All values in the table below are results of calculations with MACE-MPA-0 in MACE 0.3.16. They give the transverse speed of sound, Poisson's ratio, maximum zone-centre phonon frequency without LO shift and Young's modulus of 12 crystals that contain zirconium.

| crystal | transverse speed of sound (km/s) | Poisson's ratio | max. phonon at Γ, no LO shift (cm⁻¹) | Young's modulus (GPa) |
|---|---|---|---|---|
| ZrHfNbN3 (Imm2) | 3.21 | 0.3373 | 502.90 | 264.03 |
| Zr3RuN4 (I4/mmm) | 3.50 | 0.3165 | 356.51 | 249.52 |
| KLaZr2O6 (P4/mmm) | 3.90 | 0.2917 | 761.04 | 204.98 |
| ZrTiN2O (Cc) | 3.83 | 0.3080 | 736.62 | 195.24 |
| Sc2ZrO5 (Cmc2_1) | 4.06 | 0.3150 | 697.19 | 168.21 |
| ZrTaSi2 (Pmmm) | 2.60 | 0.3298 | 350.62 | 145.24 |
| ZrWN (P3m1) | 1.93 | 0.3977 | 349.63 | 120.89 |
| EuZrSO2 (P4/mmm) | 2.86 | 0.2654 | 448.19 | 117.15 |
| Zr2InB (P6_3/mmc) | 2.59 | 0.2989 | 419.60 | 115.96 |
| Zr2ZnPt (P4mm) | 1.99 | 0.3600 | 188.51 | 105.66 |
| KScZr2O6 (Pmm2) | 2.51 | 0.3808 | 733.62 | 70.53 |
| Zr2GeO6 (C2) | 1.69 | 0.2896 | 840.29 | 22.20 |

Crystals with a higher Young's modulus tend to have a higher transverse speed of sound as well. The tendency does not hold for ZrHfNbN3 and Sc2ZrO5. With a Young's modulus of 264.03 GPa, ZrHfNbN3 exceeds Sc2ZrO5 (168.21 GPa), but the transverse speed of sound of ZrHfNbN3, 3.21 km/s, is lower than that of Sc2ZrO5, 4.06 km/s. With respect to the transverse speed of sound, the extremes are Sc2ZrO5 at 4.06 km/s and Zr2GeO6 at 1.69 km/s.